The table lists the degree of spin polarisation near the Fermi level and volume per atom of 7 crystals that contain chromium, calculated with PBE in the unnamed plane-wave code.

| crystal | degree of spin polarisation (%) | volume per atom (Å³) |
|---|---|---|
| Cr3Se4 (C2/m) | 76 | 20.0 |
| Cr2AuRuO4 (C2/m) | 64 | 11.7 |
| KCr2As2 (I4/mmm) | 34 | 23.1 |
| Ti4CrFe2Ir (R3m) | 32 | 13.7 |
| Cr2GaAuO4 (C2/m) | 27 | 12.1 |
| ZrTi3CrN5 (I4mm) | 13 | 10.1 |
| ZrVCr4C4 (C2/m) | 3 | 10.5 |

At the top of the degree of spin polarisation near the Fermi level scale stands Cr3Se4 with 76 %, at the bottom ZrVCr4C4 with 3 %. Crystals with a larger volume per atom tend to have a higher degree of spin polarisation near the Fermi level as well. The trend does not hold for Ti4CrFe2Ir relative to Cr2AuRuO4. The volume per atom is larger for Ti4CrFe2Ir (13.7 Å³) than for Cr2AuRuO4 (11.7 Å³), while the degree of spin polarisation near the Fermi level is lower for Ti4CrFe2Ir (32 %) than for Cr2AuRuO4 (64 %).

Because PBE usually overestimates volumes slightly, the resulting densities are slightly low.